### Crystals that contain tellurium: bulk modulus and elastic constant C13

Calculated values of the bulk modulus and elastic constant C13 follow for 9 crystals that contain tellurium. The method is vdW-DF-C09, and the program is SIESTA 5.4.2.

```
crystal      structure  bulk modulus (GPa)  C13 (GPa)
In2Te5            I4/m                26.1         11
Al2TeSe            R3m                28.6         11
ZrSnTe4          P-3m1                32.9         18
NbTe2         P6_3/mmc                46.6         20
Ge3Te2Se          P3m1                53.8         35
In3AgSb2Te2      P-4m2                43.6         37
BaCd2TeC          P3m1                54.5         38
Zn2TeSe           P3m1                64.7         43
PtTe2        CdI2 type                61.2         44
```

The highest bulk modulus belongs to Zn2TeSe (64.7 GPa), the lowest bulk modulus to In2Te5 (26.1 GPa). A higher elastic constant C13 generally goes with a higher bulk modulus. An exception: In3AgSb2Te2, with a higher elastic constant C13 than NbTe2 (37 GPa against 20 GPa), has a bulk modulus of 43.6 GPa, which is lower than the 46.6 GPa of NbTe2.